We calculated the Debye temperature, density and elastic constant C11 of 11 crystals of space group F-43m. The method was PET-OMAD-S, and the program was UPET 0.3.1.

| crystal | elastic Debye temperature (K) | density (g/cm³) | C11 (GPa) |
|---|---|---|---|
| Na2CdPb | 150.37 | 6.13 | 31.32 |
| MgIn4CdSe8 | 158.34 | 5.60 | 67.69 |
| HfTeS | 167.36 | 7.03 | 52.98 |
| LiGaInPt | 181.49 | 10.18 | 108.35 |
| MgIn4CdS8 | 263.51 | 4.49 | 84.78 |
| NbWMo2 | 352.80 | 12.24 | 390.23 |
| Li2AlPd | 363.86 | 4.45 | 91.57 |
| HfAlIrRu | 386.87 | 13.76 | 372.65 |
| Hf5SiN8 | 469.61 | 10.05 | 356.31 |
| GeSn5N8 | 544.08 | 7.31 | 281.11 |
| NaLiSiH6 | 672.28 | 1.23 | 65.64 |

The density of HfAlIrRu is the highest in this set, at 13.76 g/cm³. At the other end, NaLiSiH6 has a density of 1.23 g/cm³. There is a tendency for density and elastic constant C11 to move in the same direction. Crystals with a higher density mostly show a higher elastic constant C11. Compare HfTeS with Li2AlPd. The density is 7.03 g/cm³ for HfTeS and 4.45 g/cm³ for Li2AlPd. The elastic constant C11, however, is 52.98 GPa for HfTeS and 91.57 GPa for Li2AlPd, so that of HfTeS is lower. The 3 crystals that contain hafnium have a mean density of 10.28 g/cm³. For the others, the mean is 6.45 g/cm³. In density, LiGaInPt and Hf5SiN8 are almost the same, with 10.18 g/cm³ and 10.05 g/cm³. In elastic constant C11, they differ markedly, with 108.35 GPa and 356.31 GPa.